## Crystals that contain bismuth: minimum direct gaps

Table entries give the minimum direct gaps for 6 crystals that contain bismuth. These values come from PW91 calculations carried out in Quantum ESPRESSO. The geometries used here come from an earlier relaxation with r2SCAN. The mean atomic mass is not a calculated result. It follows directly from the chemical formula.

| crystal | structure | mean atomic mass (u) | minimum direct gap (eV) |
|---|---|---|---|
| Cd4Bi6ICl | C2 | 155 | 0.5 |
| Bi5Sb3Te12 | Pm | 147 | 0.7 |
| Bi5Sb3Se12 | Pm | 118 | 0.9 |
| Ba2BiSbO6 | Fm-3m | 70 | 2.9 |
| Ba2BiSbO6 | C2/m | 70 | 2.8 |
| Ba2BiSbO6 | R-3 | 70 | 2.9 |

Where the minimum direct gap is larger, the mean atomic mass is mostly lower. The mean minimum direct gap is 2.9 eV for the 3 crystals that contain oxygen. It is 0.7 eV for all other crystals in the table.